# Calculated Debye temperature and estimated Vickers hardness across crystals of space group P-43m

For 10 crystals of space group P-43m, the Debye temperature and estimated Vickers hardness listed here were calculated with MACE-MPA-0, using MACE 0.3.16.

\begin{tabular}{lrr}
\hline
crystal & elastic Debye temperature (K) & estimated Vickers hardness (GPa) \\
\hline
Ge3Sn5 & 167.88 & 2.0 \\
In4As3N & 203.39 & 2.7 \\
Ga3InAs4 & 252.20 & 3.8 \\
Ge7Sn & 283.42 & 4.9 \\
Ga3AlAs4 & 309.39 & 5.1 \\
GeSn4C3 & 307.07 & 5.8 \\
Ga3InP4 & 366.46 & 6.1 \\
Al4AsP3 & 480.56 & 6.5 \\
Si5Ge3 & 425.19 & 6.7 \\
SiC7 & 1350.36 & 31.3 \\
\hline
\end{tabular}

Broadly, the estimated Vickers hardness and the Debye temperature move in the same direction: the higher the one, the higher the other, with some exceptions. One exception is GeSn4C3: its estimated Vickers hardness is higher than that of Ga3AlAs4 (5.8 GPa against 5.1 GPa), yet its Debye temperature, 307.07 K, is lower than that of Ga3AlAs4, 309.39 K. Between Ge3Sn5 and SiC7 lies the full spread in Debye temperature, from 167.88 K to 1350.36 K.